Computed minimum optical phonon frequency and elastic constant C12 of crystals of space group F-43m

The table below lists the minimum optical phonon frequency and elastic constant C12 of 14 crystals of space group F-43m, calculated with PBEsol in VASP.

```
crystal,min. optical phonon at Γ (cm⁻¹),C12 (GPa)
NbCo4Mo,-77.88,210
LuYMgOs,91.21,76
MgCuPdSn,93.29,104
TiAlCuPt,95.40,171
LuZnInNi,104.51,88
NbAlCuPt,110.01,189
LiMgAgSn,115.49,56
Li2InAg,126.88,46
Li2AgSn,127.42,48
TiAlWMo,130.95,198
LiHfAlPd,168.12,98
Li2ZnIr,168.24,89
NbMnAlCo,220.62,140
TiSi4GeN8,261.31,199
```

The highest elastic constant C12 in the table belonged to NbCo4Mo, at 210 GPa, and the lowest to Li2InAg, at 46 GPa. The elastic constant C12 did not follow the minimum optical phonon frequency in any evident way. The 3 crystals that contain silver had a mean elastic constant C12 of 50 GPa, the others one of 142 GPa.

Imaginary phonon frequencies were entered in the table as negative values. Each of these meant that the structure was not stable in the form that was computed.